### The minimum direct gap and electron affinity of films that contain gallium

For each of 8 films that contain gallium, the table gives the minimum direct gap and electron affinity as calculated with r2SCAN in GPAW. All crystal structures were relaxed beforehand with PBEsol.

```
crystal          crystal structure   film  minimum direct gap (eV)  electron affinity (eV)
GaP(110)               zinc blende  7.7 Å                     2.13                    4.15
AlGaBP3(010)                  Imm2  3.6 Å                     1.80                    3.86
Al4GaP5(100)                  Imm2  7.7 Å                     1.74                    4.27
Al2GaIn2P5(010)                 Cm  6.0 Å                     1.06                    4.86
Ga4InAs2P3(010)                 Cm  5.9 Å                     1.03                    4.84
AlGa2As3(010)                 Imm2  6.0 Å                     1.00                    4.98
AlGa2As2P(100)               I-4m2  5.9 Å                     0.92                    4.97
Al2GaInP4(010)                  Cm  5.9 Å                     0.77                    4.95
```

There is a general tendency for a larger electron affinity to be accompanied by a smaller minimum direct gap. Compare AlGa2As3(010) with Al2GaInP4(010): the electron affinity is 4.98 eV for AlGa2As3(010) and 4.95 eV for Al2GaInP4(010), so larger for AlGa2As3(010), whereas the minimum direct gap of AlGa2As3(010), 1.00 eV, is larger than that of Al2GaInP4(010), 0.77 eV. The mean minimum direct gap is 0.95 eV for the 3 crystals that contain indium and 1.52 eV for the remainder.